**Crystals of three elements: volume per atom and density**

This table holds calculated volume per atom and density for 12 crystals of three elements. The method is GFN1-xTB, and the program is tblite 0.8.0. The mean atomic mass is derived from the formula alone.

\begin{tabular}{lrrrr}
\hline
crystal & structure & mean atomic mass (u) & volume per atom (Å³) & density (g/cm³) \\
\hline
In2AsP & Pmn2\_1 & 84 & 27.254 & 5.1 \\
Si2Ge9Sn & P3m1 & 69 & 24.494 & 4.7 \\
Ga6InAs7 & R3m & 76 & 24.166 & 5.2 \\
In4BP5 & Cm & 62 & 23.184 & 4.5 \\
Al6GaP7 & R3m & 32 & 21.585 & 2.5 \\
Zr3HfS8 & P1 & 59 & 21.179 & 4.6 \\
Al2AsP & P2\_13 & 40 & 19.448 & 3.4 \\
GeSiC2 & P31m & 31 & 12.217 & 4.2 \\
TaSi5C6 & P31m & 33 & 11.794 & 4.6 \\
Ru3PbO8 & Cmmm & 53 & 11.570 & 7.6 \\
B4P3N & Pm-3m & 19 & 9.451 & 3.3 \\
ScB7N8 & Cm & 15 & 9.070 & 2.7 \\
\hline
\end{tabular}

Of all entries, Ru3PbO8 has the highest density (7.6 g/cm³) and Al6GaP7 the lowest (2.5 g/cm³). The density is mostly higher where the mean atomic mass is higher.

Compare Si2Ge9Sn with Ru3PbO8. With 69 u, Si2Ge9Sn has the higher mean atomic mass (against 53 u), yet its density of 4.7 g/cm³ is lower than the 7.6 g/cm³ of Ru3PbO8. Si2Ge9Sn is less dense than Ru3PbO8 despite heavier atoms, because its atoms take up more room: 24.494 Å³ per atom against 11.570 Å³. Density is the mean atomic mass divided by the volume per atom, so the extra room outweighs the extra mass.